### Films that contain lanthanum compared by minimum direct gap and surface energy

This table covers 9 films that contain lanthanum. Their minimum direct gap and surface energy were calculated in GPAW at the PBE level.

| crystal | crystal structure | film | minimum direct gap (eV) | surface energy (J/m²) |
|---|---|---|---|---|
| CaLaAlO4(100) | I4mm | 7.5 Å | 3.240 | 1.106 |
| LaYO3(11-20) | P3m1 | 7.6 Å | 3.077 | 0.985 |
| LaTiTaO6(11-20) | P312 | 7.9 Å | 2.772 | 1.082 |
| LaAgO2(11-20) | R-3m | 7.7 Å | 2.755 | 0.623 |
| LaNbSi2O8(100) | I-4m2 | 7.0 Å | 2.553 | 0.354 |
| LaAuO2(11-20) | R-3m | 5.8 Å | 2.086 | 0.692 |
| RbLaO2(11-20) | R-3m | 7.5 Å | 2.059 | 0.658 |
| Li3LaSeC(11-20) | P3m1 | 8.1 Å | 1.149 | 0.484 |
| CsLaNF(11-20) | R3m | 5.8 Å | 0.639 | 0.442 |

In this set, the minimum direct gap is largest for CaLaAlO4(100) (3.240 eV) and smallest for CsLaNF(11-20) (0.639 eV). Crystals with a higher surface energy tend to have a larger minimum direct gap as well.

Despite a surface energy of 0.692 J/m², higher than the 0.623 J/m² of LaAgO2(11-20), LaAuO2(11-20) has a minimum direct gap of 2.086 eV, which is smaller than the 2.755 eV of LaAgO2(11-20). Likewise, the minimum direct gap of RbLaO2(11-20) is smaller than that of LaNbSi2O8(100) (2.059 eV against 2.553 eV), even though RbLaO2(11-20) has the higher surface energy, 0.658 J/m² compared with 0.354 J/m².